### Table of calculated density and volume per atom: crystals of the Cu3Au type

We calculate the density and volume per atom of 7 crystals of the Cu3Au type with PBE, using the unnamed plane-wave code, and collect the values in the table below. The formula alone fixes the mean atomic mass, so this column is not a calculated result. With PBE, calculated volumes are usually a little too large, so the densities are a little too low.

| crystal | mean atomic mass (u) | density (g/cm³) | volume per atom (Å³) |
|---|---|---|---|
| BeC3 | 11.26 | 2.74 | 6.83 |
| CsAl3 | 53.46 | 3.19 | 27.86 |
| AlP3 | 29.98 | 3.30 | 15.10 |
| Sc3Ru | 58.98 | 4.93 | 19.86 |
| Zr3Ti | 80.38 | 6.13 | 21.78 |
| Eu3Te | 145.87 | 7.36 | 32.89 |
| RhPb3 | 181.13 | 11.83 | 25.43 |

BeC3 marks the lower end of the volume per atom values with 6.83 Å³, and Eu3Te the upper end with 32.89 Å³. In general, the mean atomic mass rises with the volume per atom, although not in every case. Counter to this tendency, the mean atomic mass of CsAl3 (53.46 u) is lower than that of Zr3Ti (80.38 u), even though the volume per atom of CsAl3 is larger (27.86 Å³ vs 21.78 Å³).